The volume per atom, band gap and lattice parameter c of 7 crystals with the wurtzite structure were obtained from PBEsol+D3 calculations run in SIESTA, and the results are tabulated here. The mean atomic mass was taken from the formula and was not calculated.

```
crystal,volume per atom (Å³),band gap (eV),mean atomic mass (u),c (Å)
HgTe,33.9,0.00,164.1,7.42
CdS,24.2,1.36,72.2,6.64
GaAs,22.8,0.49,72.3,6.59
AlP,20.5,1.83,29.0,6.35
InN,15.6,0.00,64.4,5.74
GaN,11.4,1.95,41.9,5.19
AlN,10.4,4.32,20.5,4.98
```

When the table was sorted by lattice parameter c, the volumes per atom were found in exactly the same order. The largest volume per atom in the table, 33.9 Å³, was found for HgTe. The smallest, 10.4 Å³, was found for AlN. The volume per atom increased at every step down the group in the series AlN 10.4 Å³, GaN 11.4 Å³, InN 15.6 Å³. A mean volume per atom of 12.5 Å³ was found for the 3 crystals that contain nitrogen, compared with 25.4 Å³ for the remaining ones.